Distance to the site's neighbours, change in volume per atom and substitution energy in point defects in crystals that contain silicon

Listed below are 14 point defects in crystals that contain silicon with their distance to the site's neighbours, change in volume per atom and substitution energy, as computed with MACE-MPA-0 in MACE 0.3.16.

```
crystal,crystal structure,defect,mean distance to neighbours (Å),change in volume (%),substitution energy (eV)
NiSi2,fluorite,"Sc-doped, cell of 24 atoms",2.626,4.5,1.8
MgSiN2,Pna2_1,"Sb-doped, cell of 32 atoms",2.002,4.2,4.7
SiO2,C2/c,"Se-doped, cell of 24 atoms",1.850,3.8,8.4
TaSiC2,P3m1,"As-doped, cell of 32 atoms",2.406,3.6,1.2
Si3C,Pm,"As-doped, cell of 24 atoms",2.170,2.4,1.1
ZnAg2SiS4,Pc,"Sb-doped, cell of 32 atoms",2.610,2.1,1.8
VCo2Si6,P-3m1,"Sn-doped, cell of 36 atoms",2.712,1.7,0.4
W2MoSi5Ge,Cm,"Pb-doped, cell of 36 atoms",2.753,1.6,3.3
TiTaSi2,Immm,"Zr-doped, cell of 32 atoms",2.890,1.3,0.1
Al2Si,I4/mmm,"Zn-doped, cell of 27 atoms",2.820,1.3,0.1
AlSi2O6,C222,"Ga-doped, cell of 36 atoms",1.820,0.8,3.4
WSi2,I4/mmm,"Nb-doped, −0.5% biaxial strain in the (001) plane, cell of 27 atoms",2.628,0.3,-0.4
Si2GeSn,R3m,"Sb-doped, cell of 28 atoms",2.634,0.0,0.2
Si3Ge3N8,Cc,"B-doped, cell of 28 atoms",1.610,-4.8,-0.5
```

The largest and smallest values of the change in volume per atom are those of Sc-doped NiSi2 (4.5 %) and B-doped Si3Ge3N8 (-4.8 %). Where the change in volume per atom is larger, the substitution energy is mostly higher too. As-doped Si3C and Ga-doped AlSi2O6 are one exception. As-doped Si3C has the larger change in volume per atom of the two, 2.4 % compared with 0.8 %, while its substitution energy, 1.1 eV, is lower than that of Ga-doped AlSi2O6, 3.4 eV. The tendency is also not followed by As-doped TaSiC2 relative to Pb-doped W2MoSi5Ge: with a larger change in volume per atom (3.6 % as opposed to 1.6 %), As-doped TaSiC2 has a lower substitution energy (1.2 eV as opposed to 3.3 eV). The mean change in volume per atom is -1.1 % for the 3 crystals that contain germanium and 2.4 % for the rest. The defects considered are neutral. Their energies are given with respect to exchange of atoms with the pure elements.